The table lists 11 crystals of space group Cm with their minimum direct gap and effective electron mass, calculated with PBEsol+D3(BJ) in GPAW. Before these calculations, the crystal structures had been relaxed with PBEsol.

\begin{tabular}{lrr}
\hline
crystal & minimum direct gap (eV) & electron mass (mₑ) \\
\hline
GaAlN2 & 3.0 & 0.250 \\
Mg10TeSe8S & 1.7 & 0.184 \\
Al2GaInO6 & 2.8 & 0.295 \\
Ga5InAs3P3 & 0.7 & 0.080 \\
AlGa3O6 & 2.7 & 0.271 \\
Al3InSbAs3 & 0.9 & 0.101 \\
Zn10TeSe8S & 0.9 & 0.097 \\
Ga5SbAs2P2 & 0.5 & 0.051 \\
Al2In2BAs5 & 0.3 & 0.087 \\
Cd10TeSe8S & 0.3 & 0.050 \\
Ga6SbAsP4 & 0.8 & 0.091 \\
\hline
\end{tabular}

- The minimum direct gap and the effective electron mass tend to rise together: a larger minimum direct gap usually means a larger effective electron mass.
- The tendency does not hold for Ga5SbAs2P2 and Al2In2BAs5. Although Ga5SbAs2P2 has the larger minimum direct gap, 0.5 eV compared with 0.3 eV, its effective electron mass of 0.051 mₑ is smaller than the 0.087 mₑ of Al2In2BAs5.
- Of the crystals listed, 5 contain arsenic. Their mean minimum direct gap is 0.6 eV, compared with 1.9 eV for the others.

Whether every crystal listed here can actually be made is not settled by these calculations, and some are purely hypothetical.